Computed change in volume per atom and distance to the site's neighbours for point defects in crystals that contain zinc

The table lists the calculated change in volume per atom and distance to the site's neighbours of 11 point defects in crystals that contain zinc, obtained at the PET-OMat-S level with UPET.

| crystal | crystal structure | defect | change in volume (%) | mean distance to neighbours (Å) |
|---|---|---|---|---|
| MgZnCu | Imma | 12.5% Cd | 0.26 | 3.012 |
| ZnHgSeS | P3m1 | Cl-doped, cell of 36 atoms | 1.05 | 2.831 |
| ZnSe | I-4m2 | 25% In, −1% biaxial strain in the (001) plane | 8.21 | 2.751 |
| Y2ZnSe4 | spinel | 12.5% Zr | −1.24 | 2.741 |
| Zn3Cd2Te2S3 | R3m | Sb-doped, cell of 40 atoms | −0.04 | 2.633 |
| ZnGeAs2 | I-42d | Se-doped, +3% biaxial strain in the (001) plane, cell of 32 atoms | 0.56 | 2.594 |
| SrZn2P2 | P-3m1 | As-doped, cell of 30 atoms | 0.82 | 2.566 |
| MgZnSe2 | P6_3mc | 12.5% Cu | −0.57 | 2.466 |
| Zn2SeS | P3m1 | 4.17% Al | −0.08 | 2.425 |
| MgZnO2 | P4/mmm | 10% In | 2.85 | 2.196 |
| ZnGa2O4 | spinel | Ge-doped, cell of 28 atoms | 2.74 | 2.119 |

Knowing the change in volume per atom of a crystal here said little about its distance to the site's neighbours. The largest change in volume per atom belonged to ZnSe with 25% In (8.21 %), the smallest to Y2ZnSe4 with 12.5% Zr (−1.24 %).